### Results for crystals of space group Pmn2_1 that contain hydrogen: mean nearest-neighbour distance, lattice parameter b and lattice parameter c

This step of the workflow collects the mean nearest-neighbour distance, lattice parameter b and lattice parameter c of 10 crystals of space group Pmn2_1 that contain hydrogen, each calculated with PBEsol using VASP 6.6.1.

| crystal | mean nearest-neighbour distance (Å) | b (Å) | c (Å) |
|---|---|---|---|
| SrCaH4 | 2.337 | 6.0401 | 6.94 |
| CaPbH4 | 2.279 | 5.7914 | 7.08 |
| LiAgH2 | 1.833 | 5.3015 | 4.94 |
| YHO2 | 1.462 | 4.7823 | 5.41 |
| ScHO2 | 1.420 | 4.5585 | 5.13 |
| InHO2 | 1.433 | 4.5549 | 5.29 |
| MnHO2 | 1.379 | 4.3833 | 5.13 |
| GaHO2 | 1.380 | 4.3041 | 4.90 |
| FeHO2 | 1.353 | 4.2032 | 4.69 |
| AlHO2 | 1.361 | 4.1859 | 4.70 |

The lattice parameter c ranges from 4.69 Å for FeHO2 to 7.08 Å for CaPbH4. In this table, a larger lattice parameter b mostly goes along with a larger lattice parameter c. One exception is LiAgH2 compared with InHO2: its lattice parameter b is larger, 5.3015 Å against 4.5549 Å, but its lattice parameter c of 4.94 Å is smaller than the 5.29 Å of InHO2. Taken together, the 7 crystals in the table that contain oxygen have a mean lattice parameter c of 5.04 Å. For the other crystals, the mean is 6.32 Å. The series AlHO2 4.70 Å, GaHO2 4.90 Å, InHO2 5.29 Å differs only in one element, taken further down the same group each time. Along it, the lattice parameter c increases at every step.